Each row holds one of 16 crystals that contain niobium, together with its density, minimum optical phonon frequency and mean nearest-neighbour distance. The values come from PET-MAD-S 1.6 calculations run in UPET.

```
crystal             density (g/cm³)  min. optical phonon at Γ (cm⁻¹)  mean nearest-neighbour distance (Å)
LaNbO4 (I4_1/a)                 5.8                             78.4                                1.971
Sr3Nb2O8 (R-3m)                 4.7                            -98.5                                1.987
NbAlC (P4/nmm)                  5.7                            148.2                                2.030
Nb2RuWN3 (Imm2)                10.7                            -71.7                                2.117
HfNbVN3 (Imm2)                  9.6                           -149.5                                2.133
TiNbC (P3m1)                    6.2                            195.6                                2.153
Hf2Ti3NbN6 (C2/m)               8.9                           -103.2                                2.168
Ba2LaNbO6 (C2/m)                6.2                             49.7                                2.180
TaNb2VN4 (P3m1)                 9.5                            114.5                                2.181
Hf3TaNb2C6 (P-3m1)             11.5                             74.2                                2.260
Zr3NbN4 (Cmmm)                  7.4                            -76.7                                2.276
TaNb2P3 (Immm)                  7.7                           -125.5                                2.461
TaNbGa6 (C2/m)                  9.2                             93.6                                2.672
NbMo5 (P2/m)                    9.8                            117.7                                2.720
NbW2Mo (Pm)                    14.1                            133.2                                2.752
NbAl5 (P6_322)                  3.9                            123.6                                2.793
```

The highest minimum optical phonon frequency in the table belongs to TiNbC, at 195.6 cm⁻¹, and the lowest to HfNbVN3, at -149.5 cm⁻¹. In this table, minimum optical phonon frequency and mean nearest-neighbour distance show no clear relation. The 3 crystals that contain carbon have a mean minimum optical phonon frequency of 139.3 cm⁻¹. For the others, the mean is 6.6 cm⁻¹. Imaginary phonon frequencies are listed as negative numbers in this table. Any such entry shows that the structure is unstable as given.